## Crystals that contain boron and their estimated Vickers hardness, Debye temperature and density

This table collects estimated Vickers hardness, Debye temperature and density for 7 crystals that contain boron, each calculated with SevenNet-0 in SevenNet 0.13.0.

```
crystal	structure	estimated Vickers hardness (GPa)	elastic Debye temperature (K)	density (g/cm³)
Al4GaB3As8	Cm	4.73	334.6	4.259
BP	zinc blende	10.48	710.7	2.982
Al2In3BAs6	Cm	3.42	248.2	4.865
Al5B3N8	Pm	15.95	913.0	3.291
B2PN	I-42d	12.34	814.6	3.288
GaBAs2	I-42d	4.80	311.8	5.271
Al4BSb3As2	Cm	3.50	267.3	4.290
```

GaBAs2 and BP mark the two ends of the range in density, with 5.271 g/cm³ and 2.982 g/cm³. On the whole, density runs against Debye temperature: where the Debye temperature is higher, the density tends to be lower.

The trend does not hold for Al5B3N8 and BP. Although the Debye temperature of Al5B3N8 is higher (913.0 K versus 710.7 K), its density is higher (3.291 g/cm³ versus 2.982 g/cm³). For the 4 entries that contain arsenic, the mean density comes to 4.671 g/cm³, while the rest come to 3.187 g/cm³.